**Results for hydrogen interstitials: maximum shift of a host atom, defect formation energy and density of states near the Fermi level**

This table holds calculated maximum shift of a host atom, defect formation energy and density of states near the Fermi level for 12 hydrogen interstitials. The method was PBEsol, run in VASP 6.6.1.

| crystal | crystal structure | defect | max. shift of a host atom (Å) | defect formation energy (eV) | DOS within 0.4 eV of the Fermi level (states/eV per atom) |
|---|---|---|---|---|---|
| In3Sb2As | P-3m1 | H interstitial, cell of 25 atoms | 0.587 | 0.482 | 0.420 |
| LiHg | CsCl type | H interstitial, cell of 33 atoms | 0.299 | 0.449 | 0.299 |
| NbVO4 | P-42_1m | H interstitial, cell of 25 atoms | 0.290 | 0.431 | 0.393 |
| AlRu | CsCl type | H interstitial, cell of 33 atoms | 0.111 | 0.223 | 0.677 |
| Hf2NbN3 | Immm | H interstitial, cell of 31 atoms | 0.104 | 1.483 | 0.293 |
| Zr3TaC4 | R-3m | H interstitial, cell of 33 atoms | 0.098 | 0.703 | 0.235 |
| Nb2AlCu | Pmmm | H interstitial, cell of 33 atoms | 0.072 | −0.542 | 0.595 |
| TiAl2 | Pmmn | H interstitial, cell of 25 atoms | 0.067 | −0.710 | 0.683 |
| ScTi2Pt9 | P4/mmm | H interstitial, cell of 25 atoms | 0.061 | 0.537 | 0.356 |
| Al2Ni | CdI2 type | H interstitial, cell of 28 atoms | 0.054 | 0.110 | 0.409 |
| ZrN | NiAs type | H interstitial, +0.8% biaxial strain in the (0001) plane, cell of 37 atoms | 0.044 | 0.497 | 0.245 |
| Co | fcc | H interstitial, cell of 28 atoms | 0.039 | −0.064 | 1.104 |

The density of states near the Fermi level is highest for the H interstitial in Co and lowest for the H interstitial in Zr3TaC4. The values are 1.104 states/eV per atom and 0.235 states/eV per atom. The defect formation energy tends to fall as the density of states near the Fermi level rises. It is mostly lower where the density of states near the Fermi level is higher. The H interstitial in In3Sb2As and the H interstitial in NbVO4 break the tendency. With 0.420 states/eV per atom, the density of states near the Fermi level of the H interstitial in In3Sb2As is higher than the 0.393 states/eV per atom of the H interstitial in NbVO4. Its defect formation energy, 0.482 eV, is higher than the 0.431 eV of the H interstitial in NbVO4. The density of states near the Fermi level is almost equal for the H interstitial in AlRu (0.677 states/eV per atom) and the H interstitial in TiAl2 (0.683 states/eV per atom). The defect formation energy is not: 0.223 eV for the H interstitial in AlRu, −0.710 eV for the H interstitial in TiAl2. The defects considered are neutral. Energies use the pure elements as the source and sink of atoms.